# Table of work function, surface energy and mean nearest-neighbour distance for films that contain aluminium

Calculations with PBE in VASP were carried out for 8 films that contain aluminium, and the resulting work function, surface energy and mean nearest-neighbour distance are tabulated below.

```
crystal         crystal structure    film  work function (eV)  surface energy (J/m²)  mean nearest-neighbour distance (Å)
MgAl2(0001)             CdI2 type   7.2 Å                4.08                    0.9                                 2.98
TiAl4(001)                   Immm   7.0 Å                4.60                    1.3                                 2.82
TiAl2(001)               I4_1/amd  18.2 Å                4.24                    1.6                                 2.74
AlMo(010)                    Cmmm   8.7 Å                4.26                    1.9                                 2.65
Al3PtIr(11-20)               P3m1   8.4 Å                4.75                    1.5                                 2.51
AlCo(110)               CsCl type  16.2 Å                4.86                    2.1                                 2.44
AlNiPtAs(100)              Pmn2_1   3.7 Å                4.29                    1.0                                 2.43
AlGa2N3(10-10)              P-3m1   5.2 Å                5.15                    2.5                                 1.89
```

The largest work function in the table is found for AlGa2N3(10-10) (5.15 eV), the smallest for MgAl2(0001) (4.08 eV). Where the mean nearest-neighbour distance is larger, the work function is usually smaller. This does not hold for TiAl4(001) and AlMo(010). The mean nearest-neighbour distance of TiAl4(001) is larger, 2.82 Å against 2.65 Å, while its work function is larger, 4.60 eV against 4.26 eV. Al3PtIr(11-20) is also an exception. Although a larger mean nearest-neighbour distance is recorded for Al3PtIr(11-20) than for AlNiPtAs(100) (2.51 Å vs. 2.43 Å), a larger work function is obtained for it (4.75 eV vs. 4.29 eV).